Density of states near the Fermi level and work function of films that contain boron

Calculations with LDA in CP2K 2026.2 give the density of states near the Fermi level and work function of the 8 films that contain boron shown in the table. The crystal structures were relaxed beforehand with PBEsol.

```
crystal        crystal structure    film  DOS within 0.2 eV of the Fermi level (states/eV per atom)  work function (eV)
AlBSbN(11-20)                R3m   5.1 Å                                                      0.232                4.58
Fe2MoB4(001)                Immm   6.3 Å                                                      0.571                4.75
B2AsN(010)                  C2/m   4.0 Å                                                      0.205                4.89
V3B4(100)                   Immm   4.4 Å                                                      0.576                5.11
CrB4(110)                   Immm   4.9 Å                                                      0.511                5.44
CoNiB2(100)               Pmn2_1   7.4 Å                                                      0.621                5.49
YB12(001)                  Fm-3m  11.2 Å                                                      0.169                5.56
FeB4(010)                   Pnnm  10.5 Å                                                      0.311                6.08
```

The density of states near the Fermi level is highest for CoNiB2(100) and lowest for YB12(001), at 0.621 states/eV per atom and 0.169 states/eV per atom respectively. Plotting the work function against the density of states near the Fermi level for these entries gives no recognizable trend.